Each row gives formation energy, density, band gap and effective electron mass for one of 11 crystals of space group P6_3mc. The values come from PBE calculations in VASP.

```
crystal	formation energy (eV/atom)	density (g/cm³)	band gap (eV)	electron mass (mₑ)
ZnPbTe2	-0.31	5.787	0.6	0.34
AlGa2N3	-0.77	5.066	2.3	0.21
Zn2GeO3	-1.16	5.031	0.8	0.29
ZnSnTe2	-0.24	4.866	0.4	0.35
La4MgS6O	-2.27	4.855	2.8	2.22
NbAlC2	0.03	4.466	0.6	0.51
Cs6ZnSe4	-1.06	4.192	1.5	0.31
ZrSi2C3	-0.06	4.096	0.7	0.50
K6MgTe4	-1.05	2.804	2.0	0.27
K6ZnSe4	-1.09	2.786	1.7	0.28
VAlO4	-2.68	1.829	3.3	2.98
```

The largest effective electron mass is found for VAlO4, with 2.98 mₑ. The smallest is found for AlGa2N3, with 0.21 mₑ. For these crystals, the density and the effective electron mass appear unrelated. Splitting the table, the 3 crystals that contain oxygen average 1.83 mₑ in effective electron mass. The others average 0.35 mₑ.

With PBE, the calculated band gaps are usually below the measured ones.